**Work function, surface energy and mean nearest-neighbour distance of films that contain antimony**

Below are the work function, surface energy and mean nearest-neighbour distance for 13 films that contain antimony, calculated with PBEsol as implemented in the unnamed code.

```
crystal,crystal structure,film,work function (eV),surface energy (J/m²),mean nearest-neighbour distance (Å)
YScSb(100),P4/nmm,4.3 Å,3.336,1.289,2.99
SnSb(100),I-4m2,11.9 Å,4.245,0.337,2.93
TiSb2(101),I4/mcm,10.8 Å,4.260,1.094,2.79
Pt2Bi3Sb(0001),R-3,11.9 Å,4.143,1.044,2.73
SrCu2Sb2(100),P4/nmm,9.0 Å,4.062,0.710,2.70
Ti5AlSb2(101),I4/mcm,4.6 Å,4.006,1.665,2.68
MnSb(11-20),NiAs type,4.0 Å,4.528,0.927,2.60
AgSbSe(010),Pnma,8.6 Å,4.847,0.349,2.57
ZnSnSbAs(11-20),R3m,6.4 Å,4.888,0.556,2.55
Cu3SbTe4(100),I-42m,15.1 Å,4.906,0.525,2.54
Cu3SbSe4(100),I-42m,5.6 Å,5.164,0.542,2.39
Ni2SbAs(11-20),P-6m2,7.5 Å,4.812,1.108,2.39
NiSbS(001),P2_13,5.9 Å,4.613,0.658,2.32
```

There is a general tendency for the mean nearest-neighbour distance to be smaller where the work function is larger, with some exceptions. The trend breaks for SnSb(100) relative to Ti5AlSb2(101), where a larger work function (4.245 eV rather than 4.006 eV) comes with a mean nearest-neighbour distance that is larger, namely 2.93 Å rather than 2.68 Å. Cu3SbSe4(100) has the largest work function in the table at 5.164 eV, while YScSb(100) has the smallest at 3.336 eV.